## Formation energy and density of states near the Fermi level in a set of crystals of space group F222

Here are 12 crystals of space group F222. The columns show formation energy and density of states near the Fermi level. These are calculated values. The method is LDA, and the program is SIESTA. The atomic mass values are not results of the calculations. They follow from the composition in the formula.

```
crystal,mean atomic mass (u),formation energy (eV/atom),DOS within 0.2 eV of the Fermi level (states/eV per atom)
TiTaSi4,57,-0.6446,0.25
TiNbSi4,42,-0.6811,0.25
HfWSi4,79,-0.4788,0.29
ZrWSi4,65,-0.4938,0.30
TiWSi4,57,-0.5520,0.33
TiMoSi4,43,-0.6315,0.36
ScTaGa2As2,86,-0.4644,0.39
ScTaAl2As2,72,-0.4600,0.44
ScTaIn2As2,101,-0.2538,0.47
VWSi4,58,-0.4556,0.50
SnPb,163,0.0525,0.52
ScTaCd2As2,100,-0.1468,0.75
```

Here the density of states near the Fermi level drops steadily: TiWSi4 0.33 states/eV per atom, ZrWSi4 0.30 states/eV per atom, HfWSi4 0.29 states/eV per atom. The only change is one element, going down its group. Compare the formation energy with the density of states near the Fermi level. Crystals with a higher formation energy mostly have a higher density of states near the Fermi level too. This is a tendency, not a rule. An exception is HfWSi4 compared with TiMoSi4. Its formation energy is higher: -0.4788 eV/atom versus -0.6315 eV/atom. Its density of states near the Fermi level is lower: 0.29 states/eV per atom versus 0.36 states/eV per atom. The mean density of states near the Fermi level is 0.33 states/eV per atom for the 7 crystals that contain silicon. It is 0.51 states/eV per atom for the remaining ones. Not all of these crystals may be possible to make. Calculations of this kind cannot tell. Some are known only on paper.